This section treats 9 crystals of space group P6_3/mmc. The table gives their net spin moment per atom and density of states near the Fermi level, each computed with rev-vdW-DF2 in VASP.

| crystal | net moment per atom (μB) | DOS within 0.2 eV of the Fermi level (states/eV per atom) |
|---|---|---|
| Cr2SbTe2 | 1.095 | 0.37 |
| VTe2 | 0.285 | 0.43 |
| VS2 | 0.252 | 0.56 |
| Mn2SbP2 | 0.787 | 0.60 |
| Mn2PbP2 | 0.862 | 0.64 |
| Mn2BiP2 | 0.887 | 0.76 |
| FeTe2 | 0.533 | 0.79 |
| MnTe2 | 0.850 | 0.81 |
| V2SbTe2 | 0.565 | 0.81 |

Cr2SbTe2 shows the largest net spin moment per atom in the table (1.095 μB), while VS2 shows the smallest (0.252 μB). Across the table, the density of states near the Fermi level and the net spin moment per atom vary without a recognizable pattern. Averaged over the 3 crystals that contain vanadium, the net spin moment per atom is 0.367 μB. For the rest of the table it is 0.836 μB.